## Crystals of space group P3m1 that contain phosphorus and their calculated band gap, lattice parameter a and formation energy

The following table summarises the band gap, lattice parameter a and formation energy obtained so far for 8 crystals of space group P3m1 that contain phosphorus. Every value comes from a calculation with TPSS, run in VASP.

```
crystal   band gap (eV)  a (Å)  formation energy (eV/atom)
Ga6SbP5            0.00   3.95                      −0.314
MgCd2AsP           0.23   4.26                      −0.244
MgHg2AsP           0.00   4.27                      −0.005
In6SbP5            0.00   4.27                      −0.144
Al3As2P            1.46   3.98                      −0.536
AlTlAsP            0.00   4.13                      −0.103
Al6SbP5            0.26   3.95                      −0.510
AlSbAsP            0.21   3.90                      −0.110
```

Looking across the table, the formation energy and the band gap mostly move in opposite directions, so that a higher formation energy usually comes with a smaller band gap. This tendency does not hold everywhere. AlSbAsP has a higher formation energy than Ga6SbP5 (−0.110 eV/atom against −0.314 eV/atom), yet its band gap of 0.21 eV is larger than the 0.00 eV of Ga6SbP5. On average, the band gap is 0.48 eV among the 4 crystals that contain aluminium, compared with 0.06 eV among the rest of the table.